Using VASP, the minimum direct gaps of 9 crystals that contain oxygen were calculated with PBEsol. The results are set out in the table below. Note the difference in kind: the mean atomic mass comes from the formula, not from the calculations.

```
crystal     structure  minimum direct gap (eV)  mean atomic mass (u)
BaMgCdTeO6      F-43m                     0.18                 49.76
CsAlSiO4         P6_3                     4.76                 36.00
Sr3BPO3      P6_3/mmc                     2.26                 44.08
SrSc2ZrO6      P4/mmm                     1.38                 36.48
ZnCdSb2O7        Imma                     0.83                 48.48
Si2SnPbO8        Imm2                     1.22                 42.51
Li3BiO4        Pmn2_1                     1.35                 36.72
NaTi2BiO6      P4/mmm                     2.31                 42.37
Al3BiO6            R3                     2.75                 38.59
```

The largest minimum direct gap in the table belongs to CsAlSiO4, at 4.76 eV, and the smallest to BaMgCdTeO6, at 0.18 eV. On the whole, the minimum direct gap is smaller where the mean atomic mass is higher, though the tendency is not without exceptions. Not every pair fits, however. For Sr3BPO3 and Li3BiO4 the mean atomic mass is 44.08 u and 36.72 u, and the minimum direct gap is 2.26 eV and 1.35 eV, so the higher mean atomic mass here goes with the larger minimum direct gap. Another counter-example is provided by NaTi2BiO6 and SrSc2ZrO6. Of the two, NaTi2BiO6 has the higher mean atomic mass (42.37 u against 36.48 u), but its minimum direct gap (2.31 eV) is larger than that of SrSc2ZrO6 (1.38 eV).